# Table of mean nearest-neighbour distance, bulk modulus and Young's modulus for crystals of space group P1

The data set covers 8 crystals of space group P1. For each of them the mean nearest-neighbour distance, bulk modulus and Young's modulus were calculated in MACE with MACE-MPA-0, and the results are listed in the table.

| crystal | mean nearest-neighbour distance (Å) | bulk modulus (GPa) | Young's modulus (GPa) |
|---|---|---|---|
| GeCO4 | 1.4973 | 48.78 | 67.3 |
| Mg2WMoH4O10 | 1.5573 | 53.01 | 69.6 |
| ScTiInSiO7 | 1.7979 | 130.72 | 137.7 |
| Si2SnS3O3 | 1.8393 | 33.00 | 47.1 |
| ZrTiV2O8 | 1.8873 | 152.02 | 165.7 |
| Ta3Al2SiC5 | 2.0276 | 168.88 | 196.9 |
| ZrHf2SnO8 | 2.0610 | 190.12 | 218.3 |
| Co2Ni2SiGe3 | 2.3262 | 150.19 | 176.8 |

Of all entries, ZrHf2SnO8 has the highest Young's modulus, at 218.3 GPa, while Si2SnS3O3 has the lowest Young's modulus, at 47.1 GPa. In general, the bulk modulus follows the Young's modulus: where the Young's modulus is higher, the bulk modulus is usually higher too. Set against ZrTiV2O8, Co2Ni2SiGe3 breaks the pattern: with 176.8 GPa its Young's modulus is higher than the 165.7 GPa of ZrTiV2O8, but with 150.19 GPa its bulk modulus is lower than the 152.02 GPa of ZrTiV2O8. Whether every crystal in this set can be made is not something these calculations reveal, and some of the structures exist only on paper.